**Films with (100) faces: surface energy, electron affinity, minimum direct gap and ionisation energy**

The data set covers 8 films with (100) faces. For each of them it gives the surface energy, electron affinity, minimum direct gap and ionisation energy, calculated with PBEsol using the unnamed code.

```
crystal          crystal structure    film  surface energy (J/m²)  electron affinity (eV)  minimum direct gap (eV)  ionisation energy (eV)
Ba2CdAs2(100)               Cmc2_1   9.1 Å                  0.794                     2.9                     0.54                     3.5
Al2CuAgTe4(100)              I-42m   6.1 Å                  0.735                     4.5                     0.63                     5.1
MgCdHg3S5(100)                Imm2   6.2 Å                  0.385                     4.5                     0.91                     5.4
MgGeN2(100)                 Pna2_1  11.0 Å                  1.754                     3.5                     1.45                     4.9
Lu4S5O(100)                     C2  19.6 Å                  0.687                     3.2                     2.40                     5.6
Sr2TiO4(100)                I4/mmm   7.7 Å                  1.023                     1.7                     2.70                     4.1
LaScO3(100)                   Pnma  11.5 Å                  1.150                     2.0                     3.73                     5.6
CaSO4(100)                    Cmcm  10.5 Å                  0.277                     1.8                     5.80                     7.5
```

Across the table, a smaller electron affinity is mostly found in crystals whose minimum direct gap is larger. Against this tendency, MgCdHg3S5(100) has a larger minimum direct gap than Ba2CdAs2(100) (0.91 eV against 0.54 eV) but a larger electron affinity (4.5 eV against 2.9 eV). A mean electron affinity of 2.2 eV is found for the 4 crystals that contain oxygen, and one of 3.9 eV for all others.